Data on distance to the site's neighbours, substitution energy and gap between filled and empty levels for tellurium-doped crystals

Calculations with r2SCAN in the unnamed plane-wave code supplied the distance to the site's neighbours, substitution energy and gap between filled and empty levels shown here for 7 tellurium-doped crystals.

| crystal | crystal structure | defect | mean distance to neighbours (Å) | substitution energy (eV) | gap between filled and empty levels (eV) |
|---|---|---|---|---|---|
| SiC | P3m1 | Te-doped, cell of 40 atoms | 2.13 | 7.7 | 0.0 |
| HfO2 | P4_2/nmc | Te-doped, cell of 48 atoms | 2.15 | 9.4 | 3.8 |
| ZnO | wurtzite | Te-doped, cell of 36 atoms | 2.34 | 4.7 | 0.5 |
| Hf3N4 | I-43d | Te-doped, cell of 56 atoms | 2.40 | 8.8 | 1.4 |
| BeCd3S4 | P-43m | Te-doped, cell of 32 atoms | 2.48 | 1.1 | 1.8 |
| SnS2 | Fd-3m | Te-doped, cell of 48 atoms | 2.86 | 0.9 | 1.2 |
| InCuSe2 | I-42d | Te-doped, cell of 32 atoms | 2.88 | 3.0 | 0.0 |

Sorting by distance to the site's neighbours shows a tendency: the larger the distance to the site's neighbours, the lower the substitution energy, with some departures. Te-doped HfO2 and Te-doped SiC run against this tendency: Te-doped HfO2 has the larger distance to the site's neighbours of the two (2.15 Å against 2.13 Å), yet its substitution energy is higher (9.4 eV against 7.7 eV). At 9.4 eV, the substitution energy of Te-doped HfO2 is the highest listed. Te-doped SnS2 sits at the other end with 0.9 eV. Energies refer to neutral defects and to atoms exchanged with the pure elements.